For 8 crystals of space group I-42d that contain selenium, the band gaps were calculated with LDA using GPAW, and the results are collected in the table below. Structural relaxation was carried out separately, using r2SCAN, before the properties were calculated. The mean atomic mass column is taken from the formula rather than from the calculations.

```
crystal  band gap (eV)  mean atomic mass (u)
TlCuSe2           0.00                106.47
TlAgSe2           0.00                117.55
AlAuSe2           0.00                 95.47
InAgSe2           0.00                 95.16
AlCuSe2           0.82                 62.12
AgBSe2            1.46                 69.16
ScAgSe2           1.57                 77.69
SiSe2             2.39                 62.01
```

As a rule, though not in every case, the mean atomic mass is lower where the band gap is larger. ScAgSe2 and AlCuSe2 go against this tendency. ScAgSe2 has the larger band gap (1.57 eV against 0.82 eV), yet its mean atomic mass is higher (77.69 u against 62.12 u).